## Crystals of space group Pmm2 that contain arsenic: band gap, density and mean nearest-neighbour distance

The following table gives the band gap, density and mean nearest-neighbour distance for 11 crystals of space group Pmm2 that contain arsenic. Every entry is the result of an r2SCAN calculation performed with GPAW.

```
crystal	band gap (eV)	density (g/cm³)	mean nearest-neighbour distance (Å)
TaNb3Bi2As2	0.00	10.5	2.7082
Al2In2Sb3As	0.76	5.0	2.6535
InTlAsP	0.00	6.3	2.6026
AlInSbAs	0.60	4.9	2.5869
Nb4AsP3	0.00	6.8	2.5489
Ga4BiAs3	0.00	5.9	2.4966
AlGa3SbAs3	0.79	5.0	2.4840
GaTlAsP	0.00	6.3	2.4789
AlTlAsP	0.51	5.6	2.4712
AlIn2BAs4	0.48	5.2	2.3320
Al3BAs2P2	0.98	3.3	2.2952
```

There is a tendency, though not a strict one, for the band gap to decrease as the density increases. I note an exception in AlGa3SbAs3 and AlInSbAs. Although AlGa3SbAs3 has a higher density (5.0 g/cm³) than AlInSbAs (4.9 g/cm³), its band gap of 0.79 eV is larger than the 0.60 eV found for AlInSbAs. If I take only the 6 crystals that contain aluminium, the mean band gap comes to 0.69 eV. The remaining crystals give a mean of 0.00 eV.